**Point defects in crystals that contain molybdenum: calculated gap between filled and empty levels and maximum atomic spin moment**

This table collects calculated gap between filled and empty levels and maximum atomic spin moment for 10 point defects in crystals that contain molybdenum, obtained with HSE06 in VASP. Before these calculations, all structures had been relaxed with r2SCAN.

```
crystal   crystal structure                      defect  gap between filled and empty levels (eV)  max. spin moment of an atom (μB)
CaMoO4               I4_1/a  Na-doped, cell of 48 atoms                                     0.000                              0.10
MoTe2                     –             12.5% As, sheet                                     0.483                              0.28
Ba3MoO6                C2/m   P-doped, cell of 30 atoms                                     1.721                              0.32
Re2MoSe4                 P1  Ru-doped, cell of 28 atoms                                     0.743                              0.58
CuMoO4                  P-1   F-doped, cell of 24 atoms                                     0.000                              0.73
MoSeS                     –             12.5% Cl, sheet                                     0.908                              0.79
MgMoO4                 P2/c                     12.5% P                                     1.147                              0.81
NiMoO4                 P2/c   N-doped, cell of 24 atoms                                     0.535                              1.70
MoO2               fluorite   F-doped, cell of 48 atoms                                     0.000                              1.79
MoBiF6                  R-3  Pb-doped, cell of 32 atoms                                     0.000                              2.62
```

Across the table, knowing the maximum atomic spin moment of a crystal says little about its gap between filled and empty levels. The maximum atomic spin moment ranges from 0.10 μB for Na-doped CaMoO4 to 2.62 μB for Pb-doped MoBiF6.